### Crystals that contain selenium: minimum optical phonon frequency and basal-plane phonon-limited electron mobility at 300 K

For 7 crystals that contain selenium, the table gives the minimum optical phonon frequency and basal-plane phonon-limited electron mobility at 300 K obtained from r2SCAN calculations in VASP. Mobilities combine HSE06 bands (VASP) with GGA electron–phonon couplings (Quantum ESPRESSO).

```
crystal   structure  min. optical phonon at Γ (cm⁻¹)  basal-plane phonon-limited electron mobility at 300 K (cm²/(V s))
AlCdSbSe        R3m                            44.67                                                               1017
Cd2TeSe       P-4m2                            37.29                                                                957
Pb2SeS         R-3m                            35.66                                                                617
MgCdSe2         R3m                            45.17                                                                422
Mg2TeSe        P3m1                            51.08                                                                290
Mg2SeS         R-3m                           137.78                                                                140
Sr2CaSe3      P-3m1                            79.94                                                                 55
```

- The basal-plane phonon-limited electron mobility at 300 K ranges from 55 cm²/(V s) for Sr2CaSe3 to 1017 cm²/(V s) for AlCdSbSe.
- The minimum optical phonon frequency and the basal-plane phonon-limited electron mobility at 300 K tend to move in opposite directions: crystals with a higher minimum optical phonon frequency mostly show a lower basal-plane phonon-limited electron mobility at 300 K.
- An exception is AlCdSbSe against Pb2SeS: AlCdSbSe has the higher minimum optical phonon frequency of the two (44.67 cm⁻¹ against 35.66 cm⁻¹), yet its basal-plane phonon-limited electron mobility at 300 K of 1017 cm²/(V s) is higher than that of Pb2SeS (617 cm²/(V s)).
- Nearly equal in minimum optical phonon frequency, at 44.67 cm⁻¹ and 45.17 cm⁻¹, AlCdSbSe and MgCdSe2 still differ clearly in basal-plane phonon-limited electron mobility at 300 K, at 1017 cm²/(V s) and 422 cm²/(V s).
- Of the entries, 3 contain cadmium, and their mean basal-plane phonon-limited electron mobility at 300 K is 799 cm²/(V s), compared with 276 cm²/(V s) for the remaining crystals.